Below are 12 crystals of three elements. The columns give their band gap, elastic constant C11 and transverse speed of sound. These values come from PBEsol calculations in Quantum ESPRESSO. PBEsol usually gives band gaps below the measured values.

```
crystal      structure  band gap (eV)  C11 (GPa)  transverse speed of sound (km/s)
NaLiBr2         P4/mmm           4.36      43.39                              2.08
Mg3Se2S          I-4m2           2.66      78.01                              2.33
Zn2CdS3           P3m1           1.39     109.99                              2.43
Ca2FeH6          Fm-3m           1.30     138.37                              4.06
LiGaC     half-Heusler           0.94     339.84                              5.05
HgAs2O6          P-31m           0.71     293.02                              2.33
SrZrN2            R-3m           0.18     326.32                              4.41
Sr3BiP           Pm-3m           0.00      87.73                              2.27
CaCo2Ge2        I4/mmm           0.00     201.79                              3.26
CuRh2Sn        Heusler           0.00     255.87                              2.54
YSc2N3           P-3m1           0.00     386.59                              5.41
Zr2TaSi2        P4/mbm           0.00     337.68                              3.77
```

The elastic constant C11 ranges from 43.39 GPa to 386.59 GPa. The low end is NaLiBr2. The high end is YSc2N3. Crystals with a higher elastic constant C11 mostly have a higher transverse speed of sound as well. This is a tendency, not a strict rule. Compare HgAs2O6 with Ca2FeH6. The elastic constant C11 is higher for HgAs2O6, at 293.02 GPa against 138.37 GPa. The transverse speed of sound of HgAs2O6, 2.33 km/s, is nevertheless lower than that of Ca2FeH6, 4.06 km/s.